This page collects the calculated density of states near the Fermi level and minimum optical phonon frequency of 20 crystals of space group P6_3/mmc, obtained with r2SCAN in the unnamed plane-wave code.

```
crystal  DOS within 0.2 eV of the Fermi level (states/eV per atom)  min. optical phonon at Γ (cm⁻¹)
Sc2Ge                                                          1.3                            121.0
Zr2RuB                                                         0.8                             66.0
Zr2RuSi                                                        0.8                             65.6
TiMoN2                                                         0.6                            129.1
Ti2AlB                                                         0.6                             87.6
MnNiSn                                                         0.6                             82.9
ZrBi                                                           0.5                             65.5
MoAs                                                           0.5                            101.0
MoP                                                            0.4                            119.3
MoN                                                            0.4                            113.6
Zr2RuN                                                         0.3                             50.5
Nb2GeC                                                         0.3                            104.4
MoC                                                            0.3                            147.4
Cu                                                             0.3                             81.8
Ti2InC                                                         0.3                             67.2
LiAuGe                                                         0.3                            −32.6
ThSi                                                           0.2                             62.6
CaCuP                                                          0.1                            102.0
CaGa2                                                          0.1                            107.5
Li2AuP                                                         0.1                             34.9
```

Across these crystals, density of states near the Fermi level and minimum optical phonon frequency do not follow each other in any clear way. With one element replaced by the next in its group, the minimum optical phonon frequency follows no single direction: MoN 113.6 cm⁻¹, MoP 119.3 cm⁻¹, MoAs 101.0 cm⁻¹.

In this table a negative frequency denotes an imaginary mode. Its presence means the structure is unstable as given.